The following table gives calculated Poisson's ratio and transverse speed of sound for 19 crystals that contain nitrogen. The calculations used PET-MAD-S 1.6 and were carried out in UPET.

<table>
<tr><th>crystal</th><th>Poisson's ratio</th><th>transverse speed of sound (km/s)</th></tr>
<tr><td>B4PN3 (P3m1)</td><td>0.1639</td><td>8.47</td></tr>
<tr><td>Sc3AlN4 (R-3m)</td><td>0.1933</td><td>6.16</td></tr>
<tr><td>V2WCN2 (P3m1)</td><td>0.1933</td><td>4.90</td></tr>
<tr><td>Sc2Al3InN6 (C2/m)</td><td>0.1978</td><td>5.74</td></tr>
<tr><td>Hf5CN4 (C2/m)</td><td>0.2323</td><td>3.29</td></tr>
<tr><td>Al4Ga2AsN5 (Cm)</td><td>0.2489</td><td>4.76</td></tr>
<tr><td>Ti2VCN2 (C2)</td><td>0.2521</td><td>5.34</td></tr>
<tr><td>InB2N3 (Cmc2_1)</td><td>0.2574</td><td>5.51</td></tr>
<tr><td>Y3ScIn4B4N12 (P3m1)</td><td>0.2600</td><td>3.04</td></tr>
<tr><td>YScIn2N4 (Pmm2)</td><td>0.2638</td><td>3.87</td></tr>
<tr><td>Zr4HfNbN6 (Cm)</td><td>0.2667</td><td>3.77</td></tr>
<tr><td>Al3Ga3AsN5 (P3m1)</td><td>0.2811</td><td>4.08</td></tr>
<tr><td>Ti2Nb3N5 (C2/m)</td><td>0.2975</td><td>4.22</td></tr>
<tr><td>YInN2 (R-3m)</td><td>0.3015</td><td>3.45</td></tr>
<tr><td>ZrNbN2 (P-3m1)</td><td>0.3037</td><td>3.66</td></tr>
<tr><td>Sc5GaN6 (P-6m2)</td><td>0.3079</td><td>4.16</td></tr>
<tr><td>MgZrN2 (P3m1)</td><td>0.3080</td><td>3.92</td></tr>
<tr><td>Nb4CN2 (I4/mmm)</td><td>0.3114</td><td>3.56</td></tr>
<tr><td>Ga2In2AsN3 (Pm)</td><td>0.3503</td><td>2.24</td></tr>
</table>

The table shows an inverse tendency between transverse speed of sound and Poisson's ratio. A higher transverse speed of sound mostly comes with a lower Poisson's ratio. A counterexample: Ti2Nb3N5 (transverse speed of sound 4.22 km/s, Poisson's ratio 0.2975) and Hf5CN4 (transverse speed of sound 3.29 km/s, Poisson's ratio 0.2323). The transverse speed of sound of Ti2Nb3N5 is higher, yet its Poisson's ratio is higher. A second exception is Sc5GaN6, which has a higher transverse speed of sound than Y3ScIn4B4N12 (4.16 km/s against 3.04 km/s), yet its Poisson's ratio is higher than that of Y3ScIn4B4N12 (0.3079 against 0.2600). The transverse speed of sound spans a range from 2.24 km/s for Ga2In2AsN3 up to 8.47 km/s for B4PN3. The 3 crystals that contain boron have a mean transverse speed of sound of 5.67 km/s. The others average 4.20 km/s.